Below are 6 crystals that contain antimony. Their density of states near the Fermi level and Fermi velocity come from calculations with AM05 in Quantum ESPRESSO. Before these calculations, the structures had been relaxed with a different method, PBE. We did not calculate the mean atomic mass. It comes directly from the formula of each crystal.

```
crystal,DOS within 0.2 eV of the Fermi level (states/eV per atom),mean Fermi velocity (×10⁵ m/s),mean atomic mass (u)
InBSbP (Pmm2),0.45,6.866,70
FeSb (NiAs type),1.01,2.871,89
NiSb (NiAs type),0.55,5.940,90
PdSb (NiAs type),0.48,7.518,114
WMoSb2 (P-6m2),0.53,4.877,131
PtSb (NiAs type),0.48,7.488,158
```

FeSb has the highest density of states near the Fermi level in the table, at 1.01 states/eV per atom. InBSbP has the lowest density of states near the Fermi level, at 0.45 states/eV per atom. The density of states near the Fermi level and the Fermi velocity tend to move in opposite directions. A crystal with a higher density of states near the Fermi level usually has a lower Fermi velocity. An exception is PdSb. Its density of states near the Fermi level is higher than that of InBSbP, at 0.48 states/eV per atom against 0.45 states/eV per atom. Its Fermi velocity is higher, though, at 7.518 ×10⁵ m/s against 6.866 ×10⁵ m/s.